Calculations with r2SCAN in VASP supplied the linear thermal expansion coefficient at 300 K, Grüneisen parameter and elastic constant C44 for the 6 crystals that contain arsenic listed here.

<table>
<tr><th>crystal</th><th>structure</th><th>linear thermal expansion at 300 K (×10⁻⁶/K)</th><th>Grüneisen parameter at 300 K</th><th>C44 (GPa)</th></tr>
<tr><td>Al6AsN5</td><td>P31m</td><td>3.70</td><td>0.8</td><td>96</td></tr>
<tr><td>Ga4SbAs2P</td><td>P-42m</td><td>6.11</td><td>0.8</td><td>57</td></tr>
<tr><td>In2SbAs</td><td>R3m</td><td>6.24</td><td>0.7</td><td>22</td></tr>
<tr><td>Al2SbAs</td><td>R3m</td><td>4.99</td><td>0.7</td><td>33</td></tr>
<tr><td>InAs</td><td>wurtzite</td><td>5.25</td><td>0.7</td><td>23</td></tr>
<tr><td>AlIn4As5</td><td>I-4m2</td><td>4.53</td><td>0.6</td><td>41</td></tr>
</table>

The spread in elastic constant C44 is bounded by In2SbAs, at 22 GPa, and Al6AsN5, at 96 GPa. Crystals with a higher elastic constant C44 tend, on the whole, to have a smaller linear thermal expansion coefficient at 300 K. The trend fails for Ga4SbAs2P against Al2SbAs: Ga4SbAs2P leads in elastic constant C44 (57 GPa against 33 GPa), but its linear thermal expansion coefficient at 300 K is larger (6.11 ×10⁻⁶/K against 4.99 ×10⁻⁶/K). The 3 crystals that contain indium have a mean elastic constant C44 of 29 GPa, the others one of 62 GPa.